For 13 cadmium-doped crystals, the distance to the site's neighbours and change in volume per atom were computed at the r2SCAN level with the unnamed code. The table gives the results.

| crystal | crystal structure | defect | mean distance to neighbours (Å) | change in volume (%) |
|---|---|---|---|---|
| NaAu2 | cubic Laves | Cd-doped, cell of 24 atoms | 3.2789 | -0.52 |
| Li7Pb2 | Cmmm | Cd-doped, cell of 36 atoms | 3.0728 | -0.34 |
| Ba2ZrHfO6 | P4/mmm | Cd-doped, cell of 40 atoms | 2.9077 | -0.30 |
| InPd3 | I4/mmm | Cd-doped, cell of 32 atoms | 2.8360 | -0.08 |
| Mo | bcc | Cd-doped, cell of 32 atoms | 2.8104 | 0.59 |
| GaAgSe2 | I-42d | Cd-doped, cell of 40 atoms | 2.6221 | 0.96 |
| NbAl3 | I4/mmm | Cd-doped, cell of 36 atoms | 2.8584 | 0.99 |
| AlGaPN | Pmm2 | Cd-doped, cell of 32 atoms | 2.3790 | 1.42 |
| YSc3Al2N6 | C2 | Cd-doped, cell of 36 atoms | 2.3672 | 1.59 |
| GaN | zinc blende | Cd-doped, cell of 32 atoms | 2.1740 | 2.20 |
| Lu3GaO6 | R-3 | Cd-doped, cell of 40 atoms | 2.1976 | 2.40 |
| Li2S | antifluorite | Cd-doped, cell of 48 atoms | 2.7157 | 2.92 |
| Cu4O3 | I4_1/amd | Cd-doped, cell of 28 atoms | 2.2004 | 3.53 |

The distance to the site's neighbours is largest for Cd-doped NaAu2 at 3.2789 Å and smallest for Cd-doped GaN at 2.1740 Å. In most pairs of crystals, the one with the larger change in volume per atom has the smaller distance to the site's neighbours.

An exception appears between Cd-doped Li2S (change in volume per atom 2.92 %, distance to the site's neighbours 2.7157 Å) and Cd-doped YSc3Al2N6 (change in volume per atom 1.59 %, distance to the site's neighbours 2.3672 Å). The change in volume per atom is larger for Cd-doped Li2S, but its distance to the site's neighbours is larger. The comparison of Cd-doped NbAl3 with Cd-doped Mo gives one more exception. With 0.99 %, the change in volume per atom of Cd-doped NbAl3 is larger than the 0.59 % of Cd-doped Mo, but the distance to the site's neighbours of Cd-doped NbAl3 is larger, 2.8584 Å against 2.8104 Å.